**Maximum atomic spin moments for crystals of three elements**

The maximum atomic spin moments of 13 crystals of three elements in this table come from r2SCAN+rVV10 calculations in VASP 6.6.1. All geometries come from an earlier relaxation with PBEsol. The mean atomic mass is not a calculated result. It follows from the formula.

```
crystal   structure  mean atomic mass (u)  max. spin moment of an atom (μB)
CuRh2O4      spinel                 47.62                               0.4
AlCo2Cu      P4/mmm                 52.10                               1.2
Zn2CoAu      P4/mmm                 96.67                               1.3
NbVO4        Pmn2_1                 34.64                               1.7
Co2NiCu      I4/mmm                 60.03                               1.9
Co2NiPt      P4/mmm                 92.91                               2.0
MgCoO2         P3m1                 28.81                               2.6
Fe2AsI        P-6m2                 78.38                               2.6
CrPtO2         R-3m                 69.77                               2.9
Fe2CoNi5     P4/mmm                 58.01                               3.1
Fe2CoPd5     P4/mmm                 87.84                               3.4
Fe2CoPt5     P4/mmm                143.25                               3.4
FeHO2          C2/c                 22.21                               4.0
```

In this table the mean atomic mass and the maximum atomic spin moment show no clear relation. Averaged over the 5 crystals that contain iron, the maximum atomic spin moment is 3.3 μB. The remaining crystals average 1.8 μB.